The table covers 9 crystals of space group F-43m. Their formation energy, density and mean nearest-neighbour distance were not measured but calculated, using LDA as implemented in GPAW 26.7.0. No calculation was needed for the mean atomic mass, which followed from the formula.

```
crystal,formation energy (eV/atom),density (g/cm³),mean nearest-neighbour distance (Å),mean atomic mass (u)
LiZnPtSn,-0.5367,10.58,2.70,96.5
MgCuPdSn,-0.4061,8.35,2.72,78.2
ZrInNi4,-0.4526,9.50,2.52,73.5
KTlTeCl6,-1.2076,4.21,2.71,64.9
CsRbW4O12,-2.5162,7.17,2.05,63.7
Co4NiPdS8,-0.6898,5.53,2.18,47.0
Li2AlPd,-0.5470,4.59,2.59,36.8
BaSrFeH6,-0.6535,4.49,1.84,31.9
Si7GeC8,-0.1712,3.65,1.88,22.8
```

The highest density in the table belonged to LiZnPtSn (10.58 g/cm³), the lowest to Si7GeC8 (3.65 g/cm³). A higher mean atomic mass tended to go with a higher density in this table. KTlTeCl6 and Co4NiPdS8 did not fit this. The mean atomic mass of KTlTeCl6 was higher (64.9 u against 47.0 u), but its density, 4.21 g/cm³, was lower than the 5.53 g/cm³ of Co4NiPdS8. Compared with Co4NiPdS8, KTlTeCl6 has heavier atoms yet a lower density. Each atom of KTlTeCl6 occupies 25.568 Å³ on average, against 14.109 Å³ in Co4NiPdS8, and this difference accounts for the result. The mean atomic mass was about the same for KTlTeCl6 (64.9 u) and CsRbW4O12 (63.7 u), while the density was not: 4.21 g/cm³ for KTlTeCl6, 7.17 g/cm³ for CsRbW4O12.